Minimum direct gap, electron affinity and mean nearest-neighbour distance of films with (11-20) faces that contain selenium

The following table gives the minimum direct gap, electron affinity and mean nearest-neighbour distance of 6 films with (11-20) faces that contain selenium, as calculated with PBE in GPAW 26.7.0.

```json
[
  {"crystal": "SrMgTeSe(11-20)", "crystal structure": "R3m", "film": "6.5 Å", "minimum direct gap (eV)": 1.80, "electron affinity (eV)": 2.5, "mean nearest-neighbour distance (Å)": 2.748},
  {"crystal": "Cd2SeS(11-20)", "crystal structure": "R3m", "film": "6.4 Å", "minimum direct gap (eV)": 1.58, "electron affinity (eV)": 4.2, "mean nearest-neighbour distance (Å)": 2.537},
  {"crystal": "SnPbSeS(11-20)", "crystal structure": "R3m", "film": "4.3 Å", "minimum direct gap (eV)": 1.53, "electron affinity (eV)": 3.3, "mean nearest-neighbour distance (Å)": 2.693},
  {"crystal": "Pb2TeSe(11-20)", "crystal structure": "R-3m", "film": "4.5 Å", "minimum direct gap (eV)": 1.37, "electron affinity (eV)": 3.5, "mean nearest-neighbour distance (Å)": 2.906},
  {"crystal": "Pb3Te2Se(11-20)", "crystal structure": "P-3m1", "film": "4.6 Å", "minimum direct gap (eV)": 1.32, "electron affinity (eV)": 3.5, "mean nearest-neighbour distance (Å)": 2.953},
  {"crystal": "Ca2TeSe(11-20)", "crystal structure": "R-3m", "film": "6.5 Å", "minimum direct gap (eV)": 1.08, "electron affinity (eV)": 3.0, "mean nearest-neighbour distance (Å)": 2.999}
]
```

The largest mean nearest-neighbour distance in the table was found for Ca2TeSe(11-20) (2.999 Å), the smallest for Cd2SeS(11-20) (2.537 Å). In most cases, a larger mean nearest-neighbour distance was accompanied by a smaller minimum direct gap. An exception to this tendency was SrMgTeSe(11-20): its mean nearest-neighbour distance was larger than that of Cd2SeS(11-20) (2.748 Å against 2.537 Å), yet its minimum direct gap was larger (1.80 eV against 1.58 eV).